The density, maximum zone-centre phonon frequency without LO shift, minimum optical phonon frequency and mean nearest-neighbour distance of 15 crystals of space group Cmmm were calculated with MACE-MPA-0 in MACE and are tabulated below.

| crystal | density (g/cm³) | max. phonon at Γ, no LO shift (cm⁻¹) | min. optical phonon at Γ (cm⁻¹) | mean nearest-neighbour distance (Å) |
|---|---|---|---|---|
| SnSiO4 | 5.7 | 816 | 145.34 | 1.8531 |
| GeSnO4 | 6.3 | 733 | 123.24 | 1.9503 |
| Hf2GeSnO8 | 7.9 | 750 | 86.44 | 1.9987 |
| MgNiF4 | 3.9 | 501 | 82.52 | 2.0143 |
| La3ScAl2O9 | 6.2 | 739 | −99.98 | 2.0484 |
| V4AlGaB4 | 5.6 | 872 | 128.82 | 2.0507 |
| Y2ScTaO7 | 5.8 | 790 | −217.53 | 2.1054 |
| BaSr2Ti3O9 | 5.3 | 763 | −163.49 | 2.1395 |
| Ba2SrPb3O9 | 7.7 | 630 | −127.68 | 2.3243 |
| MnFe2Ni9 | 8.5 | 274 | 114.18 | 2.4901 |
| Fe7Pt | 9.7 | 269 | 106.23 | 2.5070 |
| ZrTi3Se8 | 4.9 | 241 | 31.33 | 2.5206 |
| Fe5NiPt2 | 11.7 | 217 | 79.18 | 2.6155 |
| LiZr2InNi | 6.5 | 414 | 66.33 | 2.6567 |
| Ba3Co | 4.0 | 110 | 39.35 | 3.0698 |

The density ranges from 3.9 g/cm³ for MgNiF4 to 11.7 g/cm³ for Fe5NiPt2. No consistent connection between minimum optical phonon frequency and density appears in the table. The mean density is 10.0 g/cm³ for the 3 crystals that contain iron and 5.8 g/cm³ for the remainder. The table reports imaginary phonon frequencies with a negative sign. A structure with such a frequency is not stable in the form considered.